### Films that contain sulfur and their calculated electron affinity and minimum direct gap

For 6 films that contain sulfur, the electron affinity and minimum direct gap given here were obtained from optB88-vdW calculations carried out with CP2K 2026.2. The geometries were taken from an earlier relaxation with PBEsol.

```
crystal	crystal structure	film	electron affinity (eV)	minimum direct gap (eV)
GaInS3(11-20)	R3c	6.4 Å	5.3	1.1
ZrSnS4(110)	Imma	10.3 Å	5.3	1.1
SrSnS2(110)	–	8 Å, Sn at the surface	4.4	1.1
Zn5TeSe2S2(100)	Imm2	4.0 Å	3.5	1.8
SrCaS2(110)	–	8 Å, Ca at the surface	2.6	2.3
SrS(110)	–	8 Å, Sr at the surface	2.3	2.1
```

There is a general tendency for the minimum direct gap to be smaller in crystals whose electron affinity is larger. SrCaS2(110) and SrS(110) go against this: SrCaS2(110) has the larger electron affinity of the two (2.6 eV against 2.3 eV), yet its minimum direct gap is larger (2.3 eV against 2.1 eV). Taken separately, the 3 crystals that contain strontium average 1.8 eV in minimum direct gap, and the rest average 1.3 eV.